## Films that contain lithium: calculated surface energy, electron affinity and minimum direct gap

This table records the calculated surface energy, electron affinity and minimum direct gap for 6 films that contain lithium. All calculations were done with PBE in GPAW with local orbitals.

```
crystal,crystal structure,film,surface energy (J/m²),electron affinity (eV),minimum direct gap (eV)
LiBeP(100),P4/nmm,5.4 Å,0.9,3.308,1.124
LiGaS2(11-20),R3m,7.2 Å,0.2,3.177,3.106
Li3AgBrCl3(100),I4mm,7.8 Å,0.2,3.002,3.276
LiCuH2(110),I-42d,7.5 Å,0.7,2.325,2.008
LiI(110),rock salt,10.6 Å,0.3,1.984,3.547
NaLiC2(100),Imm2,4.1 Å,0.3,0.822,3.956
```

The largest electron affinity in the table was found for LiBeP(100) (3.308 eV), the smallest electron affinity for NaLiC2(100) (0.822 eV). The electron affinity and the minimum direct gap mostly ran in opposite directions: crystals with a larger electron affinity generally showed a smaller minimum direct gap. Comparing LiGaS2(11-20) with LiCuH2(110) went against the tendency: the electron affinity of LiGaS2(11-20) was larger (3.177 eV against 2.325 eV), yet its minimum direct gap was larger (3.106 eV against 2.008 eV).